**Results for films that contain arsenic: band gap and surface energy**

For 11 films that contain arsenic, the band gap and surface energy were computed at the r2SCAN level with VASP. The table gives the results.

| crystal | crystal structure | film | band gap (eV) | surface energy (J/m²) |
|---|---|---|---|---|
| TiRhAs(110) | half-Heusler | 6.2 Å | 0.000 | 1.86 |
| TaAsP(110) | C2/m | 12.3 Å | 0.000 | 1.48 |
| NiAs2(100) | Pnnm | 4.7 Å | 0.000 | 1.45 |
| PdPtAs4(100) | P-1 | 8.4 Å | 0.000 | 1.33 |
| RuAs4(010) | P2_1/c | 7.6 Å | 0.000 | 1.29 |
| Al3As2P(100) | I-4m2 | 10.0 Å | 1.188 | 0.92 |
| Al2Ga3As5(100) | I-4m2 | 6.0 Å | 0.551 | 0.83 |
| Ga3InSb2As2(11-20) | P3m1 | 6.4 Å | 0.651 | 0.44 |
| LiCoAs(001) | P4/nmm | 18.2 Å | 0.000 | 0.43 |
| Tl3AsSe3(11-20) | R3m | 4.9 Å | 2.059 | 0.23 |
| Si3As3N(0001) | P6_3/m | 3.8 Å | 2.423 | 0.13 |

At the top of the surface energy range stands TiRhAs(110) with 1.86 J/m². At the bottom stands Si3As3N(0001) with 0.13 J/m². Crystals with a higher surface energy mostly have a smaller band gap. Compare Al3As2P(100) and LiCoAs(001): the surface energy is 0.92 J/m² for Al3As2P(100) and 0.43 J/m² for LiCoAs(001), while the band gap is 1.188 eV and 0.000 eV. Against the tendency, the band gap of Al3As2P(100) is larger.